We calculated the net spin moment per atom and density of states near the Fermi level of 9 crystals that contain oxygen with revPBE, using SIESTA 5.4.2, and the results are given below. The mean atomic mass was derived from the formula rather than computed.

```
crystal,net moment per atom (μB),mean atomic mass (u),DOS within 0.2 eV of the Fermi level (states/eV per atom)
SrCaRu2O6 (Imm2),0.37,43,0.450
VWO4 (Cmmm),0.37,50,0.423
SrRu2PbO6 (Imm2),0.35,59,0.487
NbVO4 (Cmmm),0.33,35,0.579
CaLa2CrO6 (R-3),0.20,47,0.595
Ba2CaOsO6 (Fm-3m),0.19,60,0.480
TiTaO4 (Cmmm),0.13,49,0.515
Ca2NbRuO6 (I4/m),0.10,37,0.371
La2CuSnO6 (R-3),0.00,56,0.528
```

SrRu2PbO6 (0.487 states/eV per atom) and Ba2CaOsO6 (0.480 states/eV per atom) were close in density of states near the Fermi level but far apart in net spin moment per atom, at 0.35 μB and 0.19 μB. In this set, the net spin moment per atom did not follow the density of states near the Fermi level in any recognisable pattern.